We begin with a table of 9 crystals of three elements and their density and volume per atom. The values come from calculations with PBE, carried out in VASP. The mean atomic mass in the table is not a result of the calculations. It follows directly from the formula.

```json
[
  {"crystal": "Sc3Ir4P", "structure": "P4/mmm", "density (g/cm³)": 12.08, "mean atomic mass (u)": 116.84, "volume per atom (Å³)": 16.06},
  {"crystal": "NbMo2Te6", "structure": "P-3m1", "density (g/cm³)": 6.93, "mean atomic mass (u)": 116.71, "volume per atom (Å³)": 27.97},
  {"crystal": "RuWAs3", "structure": "cubic perovskite", "density (g/cm³)": 7.59, "mean atomic mass (u)": 101.94, "volume per atom (Å³)": 22.30},
  {"crystal": "CdHg2S3", "structure": "P6_3mc", "density (g/cm³)": 6.31, "mean atomic mass (u)": 101.63, "volume per atom (Å³)": 26.73},
  {"crystal": "SrTlF3", "structure": "P-6m2", "density (g/cm³)": 4.89, "mean atomic mass (u)": 69.80, "volume per atom (Å³)": 23.71},
  {"crystal": "Be2Cd2O", "structure": "I4/mmm", "density (g/cm³)": 3.90, "mean atomic mass (u)": 51.77, "volume per atom (Å³)": 22.06},
  {"crystal": "B2SbP3", "structure": "P-3m1", "density (g/cm³)": 4.54, "mean atomic mass (u)": 39.38, "volume per atom (Å³)": 14.41},
  {"crystal": "LiTmH4", "structure": "Pmmm", "density (g/cm³)": 5.58, "mean atomic mass (u)": 29.98, "volume per atom (Å³)": 8.92},
  {"crystal": "Be2SeO4", "structure": "I-4", "density (g/cm³)": 3.69, "mean atomic mass (u)": 23.00, "volume per atom (Å³)": 10.35}
]
```

Among the crystals in the table, NbMo2Te6 has the largest volume per atom (27.97 Å³), and LiTmH4 has the smallest volume per atom (8.92 Å³). Crystals with a higher mean atomic mass tend to have a larger volume per atom as well. The tendency is not without exceptions. Compare Sc3Ir4P with CdHg2S3: the mean atomic mass of Sc3Ir4P, 116.84 u, is higher than the 101.63 u of CdHg2S3, and yet the volume per atom of Sc3Ir4P, 16.06 Å³, is smaller than that of CdHg2S3, 26.73 Å³.